Density, formation energy and volume per atom of crystals that contain cadmium

For 21 crystals that contain cadmium, the table reports the density, formation energy and volume per atom, computed at the MACE-MPA-0 level in MACE.

| crystal | structure | density (g/cm³) | formation energy (eV/atom) | volume per atom (Å³) |
|---|---|---|---|---|
| CdAuPb8 | C222 | 10.5 | 0.0294 | 31.0 |
| CdO | rock salt | 7.8 | -1.1560 | 13.6 |
| AlCd2Pd | Pm | 7.7 | -0.2731 | 19.3 |
| HfCd2SiO6 | Cm | 7.6 | -2.2392 | 11.5 |
| EuCd2SbAs | P-3m1 | 6.8 | -0.5618 | 27.8 |
| CdSe | rock salt | 6.7 | -0.4893 | 23.7 |
| In2CdO4 | spinel | 6.7 | -1.6100 | 14.5 |
| CdSnO2 | I4mm | 5.8 | -1.2881 | 18.8 |
| Zn3CdO4 | R3m | 5.7 | -1.4292 | 13.5 |
| MgZn4Cd3O8 | Cm | 5.6 | -1.5405 | 13.9 |
| YCd4SbS3O | Pmmm | 5.4 | -0.7663 | 23.8 |
| Mg2ZnCdSe4 | P4mm | 5.3 | -0.8293 | 21.4 |
| Cd8Te3Se2S3 | Pm | 5.2 | -0.5590 | 30.9 |
| Sc2AlGaCd2O8 | Pm | 5.1 | -2.5313 | 12.4 |
| In2CdSe4 | I-42m | 5.1 | -0.5894 | 30.6 |
| Zn2CdHgS4 | Cm | 5.1 | -0.5694 | 23.3 |
| ZnAl3GaCdO8 | P-1 | 5.1 | -2.3157 | 10.6 |
| MgCdTe2 | P-4m2 | 4.6 | -0.6893 | 35.7 |
| CsRbY2Cd2N4 | P222 | 4.4 | -0.2236 | 25.7 |
| Mg2CdSnO4 | Imm2 | 4.4 | -1.7811 | 16.4 |
| Mg2CdSnS4 | P4/mmm | 4.1 | -0.8624 | 20.8 |

The values of the density and of the formation energy appear unrelated across these crystals. CdAuPb8 shows the highest density in the set, 10.5 g/cm³, while Mg2CdSnS4 shows the lowest, 4.1 g/cm³.